Calculations with r2SCAN in the unnamed plane-wave code gave the change in volume per atom and density of states near the Fermi level of 12 point defects in crystals that contain zirconium, which are collected in the table below.

| crystal | crystal structure | defect | change in volume (%) | DOS within 0.4 eV of the Fermi level (states/eV per atom) |
|---|---|---|---|---|
| Ba2ZrNbO6 | P4/mmm | N-doped, cell of 40 atoms | 0.114 | 0.176 |
| Zr3Al4C6 | R-3m | 16.7% P | 6.679 | 0.183 |
| Zr5C3N2 | R-3m | Mo-doped, cell of 30 atoms | −1.292 | 0.243 |
| Zr3Ta2C5 | R-3m | 5% N | −0.390 | 0.255 |
| ZrHf5CN5 | Cm | P-doped, cell of 48 atoms | 1.822 | 0.293 |
| Zr4Hf3N7 | C2/m | O-doped, cell of 28 atoms | 0.034 | 0.306 |
| Zr2Hf2TiN5 | R3m | Sn-doped, cell of 40 atoms | 0.872 | 0.331 |
| Zr2Mo2SiC3 | P6_3mc | 8.33% Sc | −0.314 | 0.362 |
| ZrHfN | Pmn2_1 | O-doped, cell of 24 atoms | −0.242 | 0.408 |
| Zr5Te4 | I4/m | Cl-doped, cell of 27 atoms | −1.598 | 0.601 |
| ZrTi2Ga4 | I4/mmm | Hf-doped, cell of 28 atoms | −0.262 | 0.607 |
| Zr6In2Co | P-62m | Sc-doped, cell of 27 atoms | 0.174 | 1.045 |

No clear relation between the change in volume per atom and the density of states near the Fermi level was apparent in this table. No crystal in the table exceeded Sc-doped Zr6In2Co in density of states near the Fermi level (1.045 states/eV per atom), and none fell below N-doped Ba2ZrNbO6 (0.176 states/eV per atom).